**Crystals with the wurtzite structure: band gap and lattice parameter a**

The table below gives band gap and lattice parameter a for 9 crystals with the wurtzite structure, all calculated with rev-vdW-DF2 using CP2K.

| crystal | band gap (eV) | a (Å) |
|---|---|---|
| ZnS | 1.9 | 3.837 |
| WC | 0.0 | 3.104 |
| TaAs | 0.0 | 3.030 |
| WN | 0.0 | 2.899 |
| WAs | 0.0 | 3.006 |
| WP | 0.0 | 3.038 |
| SiSn | 0.2 | 4.287 |
| AlP | 2.0 | 3.879 |
| CdO | 0.0 | 3.671 |

The largest lattice parameter a in the table belongs to SiSn (4.287 Å), the smallest to WN (2.899 Å). Where the band gap is larger, the lattice parameter a is usually larger too.

One case against the trend: for ZnS the band gap is 1.9 eV and the lattice parameter a is 3.837 Å, for SiSn the band gap is 0.2 eV and the lattice parameter a is 4.287 Å. The larger band gap here comes with the smaller lattice parameter a. For the crystals that contain tungsten, 4 in all, the lattice parameter a averages 3.012 Å. For the remaining ones it averages 3.741 Å. In the series WN 2.899 Å, WP 3.038 Å, WAs 3.006 Å, only one element changes, moving down its group, but the lattice parameter a neither rises nor falls all the way.